# Ionisation energy and electron affinity of single layers that contain oxygen

This brief covers 8 single layers that contain oxygen. Their ionisation energy and electron affinity were calculated with PBE, run in VASP 6.6.1. The crystal structures had been relaxed beforehand with PBEsol.

| crystal | ionisation energy (eV) | electron affinity (eV) |
|---|---|---|
| AlHO2 | 5.7 | 1.447 |
| CrBrO | 5.2 | 4.620 |
| CrClO | 5.6 | 4.811 |
| W2MoO6 | 6.4 | 5.166 |
| GeSnO4 | 8.4 | 5.415 |
| ZnTeO4 | 8.1 | 5.996 |
| In2Cd2O5 | 7.7 | 6.728 |
| In2Hg2O5 | 7.4 | 7.338 |

On the whole, the electron affinity rises with the ionisation energy. GeSnO4 and In2Hg2O5 run against this: GeSnO4 has the higher ionisation energy (8.4 eV against 7.4 eV), yet its electron affinity is smaller, 5.415 eV against 7.338 eV.